### Films with (010) faces compared by mean nearest-neighbour distance and surface energy

For 16 films with (010) faces we computed the mean nearest-neighbour distance and surface energy at the PBE level in GPAW. The results are given in the following table.

\begin{tabular}{lrrrr}
\hline
crystal & crystal structure & film & mean nearest-neighbour distance (Å) & surface energy (J/m²) \\
\hline
SiC(010) & Cm & 4.2 Å & 1.6834 & 1.39 \\
Ta2WMo3(010) & Amm2 & 4.6 Å & 2.6108 & 2.69 \\
YScInN3(010) & Imm2 & 9.5 Å & 2.2738 & 0.88 \\
Ga(010) & Cmce & 7.8 Å & 2.6793 & 0.72 \\
Ni2SiGe(010) & Pmc2\_1 & 17.2 Å & 2.3095 & 1.92 \\
ZrTiS4(010) & P2\_1/m & 7.5 Å & 2.3362 & 0.45 \\
Ti2GaSi(010) & Pmc2\_1 & 10.2 Å & 2.5581 & 2.09 \\
CuSbSe2(010) & Pnma & 8.1 Å & 2.4366 & 0.17 \\
PdSe2(010) & Pa-3 & 12.5 Å & 2.4793 & 0.21 \\
ZrTiPb2O6(010) & Amm2 & 4.0 Å & 1.9829 & 0.88 \\
Cd2SnO4(010) & Pbam & 5.1 Å & 2.1057 & 0.76 \\
Al3BP4(010) & Cm & 7.4 Å & 2.1558 & 0.62 \\
Au2S3(010) & Fdd2 & 3.6 Å & 2.3181 & 0.47 \\
GaIn2Sb2As(010) & Imm2 & 20.2 Å & 2.6613 & 0.38 \\
TiTaGe2(010) & Amm2 & 6.1 Å & 2.6274 & 1.59 \\
VO2(010) & Pnma & 5.8 Å & 1.7834 & 0.20 \\
\hline
\end{tabular}

In this table there is no clear relation between the mean nearest-neighbour distance and the surface energy. Looking at the surface energy, Ta2WMo3(010) comes out on top with 2.69 J/m², and CuSbSe2(010) comes last with 0.17 J/m². Among the 3 crystals that contain silicon, the mean surface energy comes to 1.80 J/m². The other crystals reach a mean of 0.77 J/m².